**Calculated distance to the site's neighbours and density of states near the Fermi level of point defects in crystals that contain copper**

What follows is a set of 12 point defects in crystals that contain copper, with the distance to the site's neighbours and density of states near the Fermi level of each worked out by calculation with PBEsol in the unnamed plane-wave code.

```
crystal    crystal structure                             defect  mean distance to neighbours (Å)  DOS within 0.4 eV of the Fermi level (states/eV per atom)
Cu3Pt             Cu3Au type         Fe-doped, cell of 32 atoms                            2.554                                                       0.50
TiAlCu2              Heusler         Ag-doped, cell of 32 atoms                            2.662                                                       0.46
BaCu2As2              I4/mmm         Pd-doped, cell of 25 atoms                            2.503                                                       0.44
CuRh2Se4              spinel          I-doped, cell of 28 atoms                            2.628                                                       0.42
Cu3AsS4                I-42m         Br-doped, cell of 32 atoms                            2.595                                                       0.37
BaCu6As2              P4/mmm                             25% Ge                            2.439                                                       0.34
CuTe                       –  As-doped, sheet, cell of 32 atoms                            2.491                                                       0.33
ThCu2Si2              I4/mmm         La-doped, cell of 25 atoms                            3.157                                                       0.28
Al3Cu2                 P-3m1         Ni-doped, cell of 30 atoms                            2.567                                                       0.26
GaCuTe2                  R3m         Pd-doped, cell of 28 atoms                            2.582                                                       0.24
AlCu                    C2/m                           6.67% Sn                            2.772                                                       0.21
MnCu2SnS4              I-42m         Cd-doped, cell of 32 atoms                            2.502                                                       0.19
```

The distance to the site's neighbours spans the range from 2.439 Å for BaCu6As2 with 25% Ge to 3.157 Å for La-doped ThCu2Si2. In this table, the density of states near the Fermi level does not rise or fall in any consistent way with the distance to the site's neighbours. Although Pd-doped BaCu2As2 and Cd-doped MnCu2SnS4 barely differ in distance to the site's neighbours (2.503 Å and 2.502 Å), their density of states near the Fermi level is clearly different (0.44 states/eV per atom and 0.19 states/eV per atom).